This table collects the mean nearest-neighbour distance, density and formation energy of 8 crystals of space group Cmmm that contain oxygen. Each value was calculated in SIESTA with PBE.

\begin{tabular}{lrrr}
\hline
crystal & mean nearest-neighbour distance (Å) & density (g/cm³) & formation energy (eV/atom) \\
\hline
TaPO4 & 1.80 & 7.8 & -1.853 \\
Re3MoO12 & 1.88 & 6.5 & -1.820 \\
W3O8 & 1.93 & 8.7 & -2.093 \\
Ir2RuWO8 & 1.96 & 10.0 & -1.290 \\
Ca3ZrSn2O9 & 2.15 & 4.7 & -2.518 \\
MgZnGe2O4 & 2.21 & 5.1 & -1.304 \\
BaSr2Sn3O9 & 2.24 & 6.2 & -2.170 \\
Na5In3O4 & 2.30 & 4.0 & -0.971 \\
\hline
\end{tabular}

With 2.30 Å, the mean nearest-neighbour distance of Na5In3O4 is the largest in the table. That of TaPO4, 1.80 Å, is the smallest. A crystal with a higher density usually has a smaller mean nearest-neighbour distance, with some exceptions. The trend does not hold for Ir2RuWO8 and TaPO4. Although the density of Ir2RuWO8 is higher, at 10.0 g/cm³ compared with 7.8 g/cm³, its mean nearest-neighbour distance is larger: 1.96 Å against 1.80 Å. The trend also fails for BaSr2Sn3O9 relative to Ca3ZrSn2O9. Although the density of BaSr2Sn3O9, at 6.2 g/cm³, is higher than the 4.7 g/cm³ of Ca3ZrSn2O9, the mean nearest-neighbour distance of BaSr2Sn3O9 is larger, with 2.24 Å compared with 2.15 Å.